**Crystals with the cubic perovskite structure that contain bromine: lattice parameter a, density, Poisson's ratio and bulk modulus**

I calculated the lattice parameter a, density, Poisson's ratio and bulk modulus of 6 crystals with the cubic perovskite structure that contain bromine with MACE-MPA-0, using MACE 0.3.16, and the table lists the results.

```
crystal  a (Å)  density (g/cm³)  Poisson's ratio  bulk modulus (GPa)
CsSnBr3  5.885              4.0             0.29               18.81
KPbBr3   5.976              3.8             0.35               19.75
RbPbBr3  5.993              4.1             0.34               20.09
CsPbBr3  6.013              4.4             0.33               20.93
CsGeBr3  5.632              4.1             0.25               22.80
CsCdBr3  5.645              4.5             0.28               23.45
```

I see a general tendency for the bulk modulus to be higher in crystals whose density is higher. CsSnBr3 has a higher density than KPbBr3 (4.0 g/cm³ against 3.8 g/cm³), yet its bulk modulus is lower: 18.81 GPa against 19.75 GPa. The density changes direction along the series CsGeBr3 4.1 g/cm³, CsSnBr3 4.0 g/cm³, CsPbBr3 4.4 g/cm³, in which only one element moves down its group. No crystal here exceeds the density of CsCdBr3, which is 4.5 g/cm³, and none falls below that of KPbBr3, which is 3.8 g/cm³.